# Volume per atom and density in crystals of three elements

The table lists the volume per atom and density of 14 crystals of three elements, calculated with vdW-DF-cx in SIESTA.

```
crystal,structure,volume per atom (Å³),density (g/cm³)
BiSbO4,Cmmm,14.943,7.311
Fe6CoMo,P-6m2,10.697,9.507
Al6CuRu2,C2/m,14.012,5.630
BaRh2P2,I4/mmm,19.494,6.901
WMoO6,P4/mmm,13.892,5.615
GaInTe2,R-3m,28.126,6.490
GePb4C,P3m1,27.384,9.232
KPbBi,Imma,35.646,7.070
Co2SiGe,P2_1,11.470,7.911
LaAlO3,R-3c,10.953,6.485
V2MnCo,P4/mmm,11.632,7.700
Ti3InN,Pm-3m,14.502,6.239
CsPbF3,R3c,22.171,5.948
Rb2TiCl6,Fm-3m,26.769,2.974
```

- No clear relation between the density and the volume per atom is apparent in the table.
- Density is obtained as the mean atomic mass divided by the volume per atom. For masses in u and volumes in Å³, the quotient is converted to g/cm³ by a factor of 1.6605.
- Among the crystals, the 3 that contain cobalt average 8.373 g/cm³ in density, against 6.354 g/cm³ for the remainder.
- Fe6CoMo has the highest density in the table, 9.507 g/cm³. The lowest value, 2.974 g/cm³, belongs to Rb2TiCl6.
- Although their density is almost equal, 6.490 g/cm³ for GaInTe2 and 6.485 g/cm³ for LaAlO3, the two differ clearly in volume per atom: 28.126 Å³ against 10.953 Å³.